**Volume per atom, density and formation energy of crystals of space group P-3m1**

Using VASP 6.6.1 and r2SCAN+rVV10, we calculated the volume per atom, density and formation energy of 10 crystals of space group P-3m1, and the table that follows lists them for each crystal.

```
crystal     volume per atom (Å³)  density (g/cm³)  formation energy (eV/atom)
LaScAl2O6                 11.776            4.707                       -3.47
Ta2ZnS4                   17.319            7.609                       -1.06
ReWTe4                    25.980            9.379                        0.04
Sn3Te2Se                  30.063            6.355                       -0.33
TiSn2Se4S2                24.078            5.098                       -0.76
PtTeSe                    23.060            9.641                       -0.41
GeTeSe                    25.650            6.025                       -0.02
Ti3SnS8                   20.291            3.538                       -1.27
TaSnSe2S2                 22.631            6.380                       -0.73
Bi4SeS                    30.028            8.728                       -0.19
```

The volume per atom ranges from 11.776 Å³ for LaScAl2O6 up to 30.063 Å³ for Sn3Te2Se. As a rule, though not without exceptions, the crystals whose volume per atom is larger are also those whose formation energy is higher. Not every pair follows the trend. Compare Sn3Te2Se and ReWTe4: the volume per atom is 30.063 Å³ for Sn3Te2Se and 25.980 Å³ for ReWTe4, while the formation energy is -0.33 eV/atom and 0.04 eV/atom, so here the formation energy is lower for the crystal whose volume per atom is larger. The 6 crystals that contain selenium have a mean volume per atom of 25.918 Å³, while the others average 18.841 Å³. The calculations cannot tell us whether each of these crystals can be made, and a few of them exist only on paper.